Calculated with r2SCAN in the unnamed code: effective electron mass and volume per atom of 12 crystals that contain caesium.

| crystal | structure | electron mass (mₑ) | volume per atom (Å³) |
|---|---|---|---|
| CsGeBr3 | cubic perovskite | 0.1 | 34.3 |
| Cs2Pb2I5Br | I4/mmm | 0.2 | 49.3 |
| Cs2InAgBr3Cl3 | Cmcm | 0.3 | 31.9 |
| Cs3As | Fm-3m | 0.3 | 43.3 |
| CsCaBr3 | cubic perovskite | 0.3 | 37.2 |
| Cs3KI2Cl2 | I4/mmm | 0.4 | 49.5 |
| CsSrCl3 | cubic perovskite | 0.4 | 36.4 |
| CsTlSnCl6 | F-43m | 0.5 | 29.9 |
| Cs2AsPH4O8 | Pm | 0.6 | 15.0 |
| CsScWMoO8 | P3m1 | 1.3 | 20.0 |
| Cs2PtH3F3 | Fmm2 | 1.6 | 19.4 |
| Cs2PtF6 | Fm-3m | 2.7 | 20.5 |

Cs3KI2Cl2 has the largest volume per atom in the table, 49.5 Å³. Cs2AsPH4O8 has the smallest, 15.0 Å³. Volume per atom and effective electron mass tend to move in opposite directions. A larger volume per atom usually comes with a smaller effective electron mass. Cs3KI2Cl2 and CsGeBr3 go against this. Cs3KI2Cl2 has the larger volume per atom (49.5 Å³ against 34.3 Å³), yet its effective electron mass is larger: 0.4 mₑ against 0.1 mₑ.